### Sommerfeld coefficient, quasiparticle mass enhancement and maximum lasting d-shell moment of crystals of two elements

I calculated the Sommerfeld coefficient, quasiparticle mass enhancement and maximum lasting d-shell moment of 7 crystals of two elements with PBEsol+DMFT. The program used was w2dynamics 1.1.5 on the bands of Quantum ESPRESSO 7.5. The results are collected in the table. Before these calculations, all structures were relaxed with r2SCAN. The calculations assume a paramagnet at 600 K. The mean atomic mass follows from the formula alone. No calculation was needed for it.

| crystal | structure | Sommerfeld coefficient γ (mJ/(K²·mol of atoms)) | mass enhancement | max. lasting moment of a d shell (μB) | mean atomic mass (u) |
|---|---|---|---|---|---|
| FeSn | P6/mmm | 38.5 | 3.9 | 1.579 | 87.28 |
| PtRu | CsCl type | 4.3 | 1.3 | 0.397 | 148.07 |
| Mn2Al | I4/mmm | 3.0 | 1.5 | 0.357 | 45.62 |
| NbRh | P4/mmm | 2.1 | 1.1 | 0.126 | 97.91 |
| Rh2Ir | Immm | 2.9 | 1.1 | 0.093 | 132.68 |
| Ru3W | P6_3/mmc | 2.9 | 1.1 | 0.088 | 121.76 |
| Nb4N3 | I4/mmm | 1.1 | 1.1 | 0.088 | 59.09 |

When the quasiparticle mass enhancement is larger, the maximum lasting d-shell moment is usually larger too. Comparing Mn2Al and PtRu shows an exception. The quasiparticle mass enhancement is larger for Mn2Al (1.5) than for PtRu (1.3). The maximum lasting d-shell moment, however, is smaller for Mn2Al (0.357 μB) than for PtRu (0.397 μB).